**Calculated mean nearest-neighbour distance and density of states near the Fermi level of crystals of space group P-4m2 that contain antimony**

The table lists the mean nearest-neighbour distance and density of states near the Fermi level of 12 crystals of space group P-4m2 that contain antimony, which we calculate with PBE in VASP. We take the mean atomic mass from the formula, not from the calculations.

```
crystal      mean nearest-neighbour distance (Å)  DOS within 0.2 eV of the Fermi level (states/eV per atom)  mean atomic mass (u)
La2GaNiSb4                                  2.98                                                       0.40                111.66
La2AgPbSb4                                  3.23                                                       0.36                134.99
Ga4SbP2N                                    2.31                                                       0.12                 59.58
Au2PdSn2Sb                                  2.85                                                       0.44                143.26
GaSbN2                                      2.08                                                       0.36                 54.87
LiAgSnSb2                                   2.84                                                       0.17                 95.41
Ta5NbSb2                                    2.72                                                       0.38                155.15
La2CoCuSb4                                  2.92                                                       0.69                110.92
Ca2SnPb3Sb2                                 3.42                                                       0.57                133.00
La2MoSbTe2                                  3.10                                                       0.99                125.12
Sb2AsP                                      2.71                                                       0.41                 87.35
AlSbP2                                      2.47                                                       0.34                 52.67
```

The mean nearest-neighbour distance is largest for Ca2SnPb3Sb2, at 3.42 Å, and smallest for GaSbN2, at 2.08 Å. Crystals with a higher mean atomic mass mostly have a larger mean nearest-neighbour distance as well. The tendency does not hold for Ta5NbSb2 and La2GaNiSb4. Although Ta5NbSb2 has the higher mean atomic mass of the two, 155.15 u against 111.66 u, its mean nearest-neighbour distance of 2.72 Å is smaller than the 2.98 Å of La2GaNiSb4.